For 6 crystals that contain yttrium, I calculated the maximum zone-centre phonon frequency without LO shift, effective electron mass, volume per atom and minimum optical phonon frequency with PBEsol as implemented in VASP 6.6.1. The results are collected in the following table.

| crystal | max. phonon at Γ, no LO shift (cm⁻¹) | electron mass (mₑ) | volume per atom (Å³) | min. optical phonon at Γ (cm⁻¹) |
|---|---|---|---|---|
| Cs2NaYF6 (Fm-3m) | 470.4 | 0.45 | 18.2 | 65.22 |
| Y2O3 (P-3m1) | 504.5 | 0.78 | 13.2 | 140.10 |
| YSc2InN4 (C2/m) | 593.9 | 0.42 | 12.3 | 117.10 |
| YTaO4 (P2/c) | 802.7 | 1.67 | 12.1 | 119.70 |
| YScGaN3 (I4mm) | 599.3 | 0.26 | 12.0 | −170.82 |
| YAl2Ga3N6 (P-4m2) | 749.5 | 0.26 | 12.0 | 58.09 |

- Crystals with a larger volume per atom tend to have a lower maximum zone-centre phonon frequency without LO shift, although the trend is not without exceptions.
- For YTaO4 and YScGaN3, the trend is reversed: YTaO4 has the larger volume per atom of the two (12.1 Å³ and 12.0 Å³), but the maximum zone-centre phonon frequency without LO shift of YTaO4 (802.7 cm⁻¹) is higher than that of YScGaN3 (599.3 cm⁻¹).
- I find a mean volume per atom of 12.1 Å³ for the 3 crystals that contain nitrogen, and 14.5 Å³ for the rest.

In this table I list negative frequencies for imaginary modes. An imaginary frequency shows that the structure is not stable in this form.